Films that contain oxygen: surface energy, electron affinity, band gap and ionisation energy

The table lists the surface energy, electron affinity, band gap and ionisation energy of 14 films that contain oxygen. All values were calculated with PBEsol in GPAW.

\begin{tabular}{lrrrrrr}
\hline
crystal & crystal structure & film & surface energy (J/m²) & electron affinity (eV) & band gap (eV) & ionisation energy (eV) \\
\hline
CaMgO4(001) & P2\_1/c & 5.2 Å & 0.699 & 1.521 & 3.17 & 4.7 \\
Ti2N2O(010) & Cmc2\_1 & 9.0 Å & 1.421 & 2.632 & 2.06 & 4.7 \\
Sr2InPO6(110) & Fm-3m & 8.2 Å & 1.651 & 4.957 & 0.19 & 5.2 \\
TeO2(101) & P4\_12\_12 & 4.1 Å & 0.274 & 3.692 & 2.15 & 5.8 \\
ZrHfO4(100) & Pmmn & 7.1 Å & 1.157 & 2.358 & 3.48 & 5.8 \\
TaNbAg2O6(11-20) & R-3 & 8.2 Å & 1.002 & 4.350 & 1.66 & 6.0 \\
MgSiO3(001) & C2/c & 9.8 Å & 1.103 & 3.124 & 3.08 & 6.2 \\
Bi2O3(001) & P-42\_1c & 8.3 Å & 0.656 & 4.514 & 1.78 & 6.3 \\
In2O3(001) & C2/c & 10.6 Å & 0.884 & 4.960 & 1.38 & 6.3 \\
ZrO2(101) & P4\_2/nmc & 5.9 Å & 1.140 & 3.069 & 3.60 & 6.7 \\
Al2O3(11-20) & R3m & 6.0 Å & 1.220 & 2.695 & 4.03 & 6.7 \\
TiSiO4(100) & Cmmm & 15.6 Å & 0.862 & 6.572 & 0.96 & 7.5 \\
CdSO4(100) & Pmn2\_1 & 6.5 Å & 0.384 & 4.620 & 3.04 & 7.7 \\
HfSiO4(110) & I4\_1/amd & 7.0 Å & 1.372 & 3.593 & 4.28 & 7.9 \\
\hline
\end{tabular}

The electron affinity generally decreases with increasing band gap. This holds for most, though not necessarily all, of the crystals. Compare HfSiO4(110) with CaMgO4(001). The band gap is 4.28 eV for HfSiO4(110) and 3.17 eV for CaMgO4(001). The electron affinity, however, is 3.593 eV for HfSiO4(110) and 1.521 eV for CaMgO4(001), so that of HfSiO4(110) is larger. The tendency also fails for MgSiO3(001) compared with Ti2N2O(010). The band gap is 3.08 eV for MgSiO3(001) and 2.06 eV for Ti2N2O(010), so MgSiO3(001) has the larger band gap. The electron affinity is 3.124 eV for MgSiO3(001) and 2.632 eV for Ti2N2O(010), so that of MgSiO3(001) is larger. The band gap of HfSiO4(110) is the largest in this set, at 4.28 eV. At the other end, Sr2InPO6(110) has a band gap of 0.19 eV.